Overview of bulk modulus and Poisson's ratio for crystals of two elements

Below are 12 crystals of two elements with their bulk modulus and Poisson's ratio, as calculated in VASP 6.6.1 with MS2.

```json
[
  {"crystal": "HfC", "structure": "rock salt", "bulk modulus (GPa)": 257, "Poisson's ratio": 0.192},
  {"crystal": "TaC", "structure": "rock salt", "bulk modulus (GPa)": 348, "Poisson's ratio": 0.233},
  {"crystal": "GaN", "structure": "wurtzite", "bulk modulus (GPa)": 189, "Poisson's ratio": 0.249},
  {"crystal": "ScAl", "structure": "CsCl type", "bulk modulus (GPa)": 81, "Poisson's ratio": 0.254},
  {"crystal": "PbS", "structure": "rock salt", "bulk modulus (GPa)": 62, "Poisson's ratio": 0.273},
  {"crystal": "GaAs", "structure": "zinc blende", "bulk modulus (GPa)": 72, "Poisson's ratio": 0.276},
  {"crystal": "AlRh", "structure": "CsCl type", "bulk modulus (GPa)": 216, "Poisson's ratio": 0.289},
  {"crystal": "SnSb", "structure": "rock salt", "bulk modulus (GPa)": 63, "Poisson's ratio": 0.297},
  {"crystal": "AlNi", "structure": "CsCl type", "bulk modulus (GPa)": 179, "Poisson's ratio": 0.301},
  {"crystal": "InSb", "structure": "zinc blende", "bulk modulus (GPa)": 43, "Poisson's ratio": 0.311},
  {"crystal": "InAs", "structure": "zinc blende", "bulk modulus (GPa)": 56, "Poisson's ratio": 0.320},
  {"crystal": "InSb", "structure": "rock salt", "bulk modulus (GPa)": 57, "Poisson's ratio": 0.413}
]
```

On the whole, the Poisson's ratio and the bulk modulus move in opposite directions: a higher Poisson's ratio tends to come with a lower bulk modulus. AlNi and PbS do not follow this. The Poisson's ratio of AlNi is higher (0.301 versus 0.273), but its bulk modulus of 179 GPa is higher than the 62 GPa of PbS. AlRh and ScAl also go against the trend: the Poisson's ratio of AlRh is higher (0.289 against 0.254), yet its bulk modulus is higher (216 GPa against 81 GPa).